We calculated the effective electron mass and band gap of 11 crystals of four elements with GLLB-SC, using GPAW 26.7.0, and collected the results in the table. Before these calculations, the structures had been relaxed with a different method, LDA.

| crystal | structure | electron mass (mₑ) | band gap (eV) |
|---|---|---|---|
| Zn2SiGeN4 | Pc | 0.28 | 4.47 |
| Mg3Cd4HgTe8 | Pm | 0.13 | 1.78 |
| Al3GaSbAs3 | Cm | 0.30 | 1.64 |
| SrLi2GeS4 | I-42m | 0.47 | 3.66 |
| Ba4Zr3HfO12 | Im-3m | 0.56 | 6.35 |
| CsPbBr2F | P4/mmm | 0.26 | 3.02 |
| BaSrZr2O6 | Fm-3m | 0.57 | 6.39 |
| Sc2AlGaO6 | P-6m2 | 0.64 | 5.99 |
| ScInCu2O4 | C2/m | 0.52 | 2.75 |
| AlGaIn2As4 | Pmm2 | 0.06 | 1.06 |
| Zn4Si3GeN8 | P1 | 0.31 | 5.01 |

The largest band gap in the table belongs to BaSrZr2O6 (6.39 eV), the smallest to AlGaIn2As4 (1.06 eV). In most cases a crystal with a larger effective electron mass than another also has a larger band gap. Zn2SiGeN4 and ScInCu2O4 break the rule: ScInCu2O4 has a larger effective electron mass (0.52 mₑ against 0.28 mₑ) and still a smaller band gap (2.75 eV against 4.47 eV).